The table lists outward shift of the neighbours, defect formation energy and maximum shift of a host atom for 15 point defects in crystals that contain sulfur, all calculated at the PET-OMAD-S level with UPET 0.3.1.

<table>
<tr><th>crystal</th><th>crystal structure</th><th>defect</th><th>mean outward shift of neighbours (Å)</th><th>defect formation energy (eV)</th><th>max. shift of a host atom (Å)</th></tr>
<tr><td>ZnHgTeS</td><td>P3m1</td><td>Te vacancy, cell of 35 atoms</td><td>−0.5</td><td>1.9</td><td>2.88</td></tr>
<tr><td>CdPb2SeS2</td><td>P3m1</td><td>S vacancy (next to 6 Pb), cell of 23 atoms</td><td>−0.1</td><td>2.1</td><td>0.23</td></tr>
<tr><td>Pd4S</td><td>P-42_1c</td><td>S vacancy, cell of 39 atoms</td><td>−0.1</td><td>1.2</td><td>0.29</td></tr>
<tr><td>LiTi2S4</td><td>spinel</td><td>Ti-on-Li antisite, cell of 28 atoms</td><td>0.0</td><td>0.9</td><td>0.11</td></tr>
<tr><td>ZrSnSe2S2</td><td>P-4</td><td>Sn vacancy (next to 4 S), cell of 23 atoms</td><td>−0.9</td><td>2.8</td><td>1.20</td></tr>
<tr><td>SnPbSeS</td><td>Pmm2</td><td>Pb vacancy, cell of 31 atoms</td><td>0.0</td><td>1.2</td><td>0.13</td></tr>
<tr><td>MgZn2Cd2S5</td><td>R3m</td><td>Cd-on-Zn antisite (site 1 of 2), cell of 30 atoms</td><td>0.2</td><td>0.3</td><td>0.17</td></tr>
<tr><td>SiGeSe2S2</td><td>C2</td><td>S-on-Se antisite, cell of 30 atoms</td><td>0.0</td><td>−0.3</td><td>0.08</td></tr>
<tr><td>Cd4SeS3</td><td>P-43m</td><td>S-on-Se antisite, cell of 32 atoms</td><td>−0.1</td><td>−0.2</td><td>0.09</td></tr>
<tr><td>Zn7CdS8</td><td>P3m1</td><td>S vacancy (site 8 of 8), cell of 47 atoms</td><td>−0.3</td><td>3.2</td><td>0.89</td></tr>
<tr><td>GaCuS2</td><td>Pmn2_1</td><td>Cu vacancy, cell of 31 atoms</td><td>−0.1</td><td>0.6</td><td>0.12</td></tr>
<tr><td>Bi2Sb2Te5S</td><td>P1</td><td>Te vacancy (site 1 of 5), cell of 29 atoms</td><td>0.0</td><td>1.2</td><td>0.15</td></tr>
<tr><td>YPbPS</td><td>P4/mmm</td><td>S-on-P antisite, cell of 32 atoms</td><td>0.1</td><td>−1.0</td><td>0.09</td></tr>
<tr><td>BaMo6S8</td><td>R-3</td><td>S vacancy (4-fold site), cell of 29 atoms</td><td>0.0</td><td>3.4</td><td>0.14</td></tr>
<tr><td>Pb4Te2SeS</td><td>C2/m</td><td>Se-on-Pb antisite (next to 1 S, 2 Se and 3 Te), cell of 32 atoms</td><td>0.0</td><td>1.9</td><td>0.36</td></tr>
</table>

Of all entries, the Te vacancy in ZnHgTeS has the largest maximum shift of a host atom (2.88 Å) and the S-on-Se antisite in SiGeSe2S2 the smallest (0.08 Å). Broadly, where the defect formation energy is higher, the maximum shift of a host atom is larger too.

The S vacancy in BaMo6S8 and the Te vacancy in ZnHgTeS go against this: the S vacancy in BaMo6S8 has the higher defect formation energy (3.4 eV against 1.9 eV), yet its maximum shift of a host atom is smaller, 0.14 Å against 2.88 Å. Averaged over the 3 crystals that contain zinc, the maximum shift of a host atom is 1.31 Å, against 0.25 Å for the rest.

Energies below refer to neutral defects and to atoms exchanged with the pure elements.